# Calculated density of states near the Fermi level and work function of films that contain barium

For 14 films that contain barium we collect here the density of states near the Fermi level and work function, obtained from calculations with PBE in GPAW 26.7.0. All structures were first relaxed with PBEsol and then used as they were.

```
crystal          crystal structure                    film  DOS within 0.2 eV of the Fermi level (states/eV per atom)  work function (eV)
Ba2BiSb2(001)                 Immm                  15.0 Å                                                       0.50                1.47
Ba4Ca6N5(11-20)                  –  9 Å, Ba at the surface                                                       0.35                2.01
BaCaSi2(001)                     –  8 Å, Ba at the surface                                                       0.51                2.11
BaSr(010)                     Cmmm                  13.4 Å                                                       1.20                2.56
BaHgPb(001)                   C2/m                  18.3 Å                                                       0.39                2.78
BaSi2(11-20)                P6/mmm                  16.4 Å                                                       0.42                3.08
BaPd2As2(100)               I4/mmm                   4.4 Å                                                       0.50                3.41
BaGe3(10-11)              P6_3/mmc                  11.5 Å                                                       0.24                3.61
BaPtSi3(100)                  I4mm                   8.8 Å                                                       0.42                3.67
BaNiS2(100)                 P4/nmm                   8.7 Å                                                       0.68                3.93
BaIr2P2(101)                I4/mmm                  11.3 Å                                                       0.38                4.02
BaRh2As2(101)               I4/mmm                  11.5 Å                                                       0.51                4.02
BaRu2As2(101)               I4/mmm                  11.8 Å                                                       0.65                4.19
BaCu2As2(101)               I4/mmm                   7.9 Å                                                       0.46                4.29
```

In this set, no crystal exceeds BaSr(010) in density of states near the Fermi level (1.20 states/eV per atom), and none falls below BaGe3(10-11) (0.24 states/eV per atom). The work function does not follow the density of states near the Fermi level in any recognisable way across this set.